Here we collect calculated band gaps for 14 crystals that contain barium. The calculations used r2SCAN and were run in the unnamed code. No calculation was needed for the mean atomic mass, since it follows from the formula.

```
crystal  structure  mean atomic mass (u)  band gap (eV)
Ba2MgH6      P-3m1                  33.9           3.44
BaMgF4      Cmc2_1                  39.6           8.00
BaTiO3          Pm                  46.6           2.74
BaC2          C2/c                  53.8           2.32
BaF2          Pnma                  58.4           7.75
BaF2      P6_3/mmc                  58.4           6.65
BaB      rock salt                  74.1           0.00
Rb2BaS2      P-3m1                  74.5           2.68
BaBrF       P4/nmm                  78.7           7.09
BaMnGe      P4/nmm                  88.3           0.00
BaTe     CsCl type                 132.5           1.19
BaTe       WC type                 132.5           1.88
BaRe     CsCl type                 161.8           0.00
BaHg     CsCl type                 169.0           0.00
```

Of the crystals in the table, 4 contain fluorine. Their mean band gap is 7.37 eV, while the others average 1.43 eV. The band gap and the mean atomic mass tend to move in opposite directions here: a larger band gap usually comes with a lower mean atomic mass. The trend does not hold for BaBrF and BaC2. The band gap is 7.09 eV for BaBrF and 2.32 eV for BaC2, while the mean atomic mass is 78.7 u and 53.8 u respectively, so the mean atomic mass of BaBrF is higher.